Table of longitudinal speed of sound and elastic constant C44 for crystals that contain silicon

The table covers 9 crystals that contain silicon. Their longitudinal speed of sound and elastic constant C44 were obtained from calculations with PET-MAD-S 1.6+D3(BJ) in UPET 0.3.1.

\begin{tabular}{lrrr}
\hline
crystal & structure & longitudinal speed of sound (km/s) & C44 (GPa) \\
\hline
Si3N4 & Fd-3m & 12.588 & 336.39 \\
TiSi4GeN8 & F-43m & 10.481 & 229.63 \\
MgSiO3 & R-3 & 10.084 & 112.12 \\
SnSiO4 & P-42\_1m & 8.481 & 138.24 \\
ZnSiN2 & R3m & 8.157 & 83.02 \\
Zn3Si2GeN6 & P31m & 7.710 & 81.01 \\
ZrSiSe & P4/nmm & 5.502 & 87.92 \\
Ti2PdPtSiGe & P-4m2 & 5.460 & 80.68 \\
CdSiAs2 & I-42d & 4.690 & 46.53 \\
\hline
\end{tabular}

Crystals with a higher longitudinal speed of sound tend to have a higher elastic constant C44 as well. Compare MgSiO3 and SnSiO4: longitudinal speed of sound 10.084 km/s and 8.481 km/s, elastic constant C44 112.12 GPa and 138.24 GPa. Despite the higher longitudinal speed of sound, MgSiO3 has the lower elastic constant C44. Averaged over the 4 crystals that contain nitrogen, the longitudinal speed of sound is 9.734 km/s, against 6.843 km/s for the rest. Si3N4 marks the upper end of the longitudinal speed of sound range with 12.588 km/s, and CdSiAs2 the lower end with 4.690 km/s.

Not all of these crystals are necessarily accessible in practice. Some have so far only been computed.